Listed are 15 crystals of space group R-3m that contain fluorine with their formation energy and band gap on the k-point mesh, as calculated in VASP 6.6.1 with PBE+U. A gap below 0.1 eV counts as zero.

```
crystal      formation energy (eV/atom)  gap on the k-point mesh (eV)
Cs4EuMg3F12                      −3.559                          2.49
Rb4Mg3MnF12                      −3.399                          4.67
Rb2LiVF6                         −3.196                          2.56
Rb2CaNiF6                        −3.170                          5.75
Rb2HfCo3F12                      −3.032                          3.21
Rb2ZrNi3F12                      −2.996                          4.33
Li5CoF8                          −2.927                          2.08
Cs2Cr3AgF12                      −2.909                          1.73
Cs2VCuF6                         −2.742                          0.93
Cs2MnTlF6                        −2.731                          0.00
Rb2Ni3SnF12                      −2.655                          3.03
Cs2MnNi3F12                      −2.605                          0.71
VTl3F6                           −2.541                          2.56
Cs2Ni3AgF12                      −2.251                          0.00
Cs2CoAuF6                        −2.236                          0.55
```

Where the band gap on the k-point mesh was larger, the formation energy was mostly lower. Against this tendency, Rb2ZrNi3F12 had a larger band gap on the k-point mesh than Cs4EuMg3F12 (4.33 eV and 2.49 eV) but a higher formation energy (−2.996 eV/atom and −3.559 eV/atom). Crystals that contain rubidium, 6 in all, averaged −3.075 eV/atom in formation energy, against −2.722 eV/atom for the remaining ones.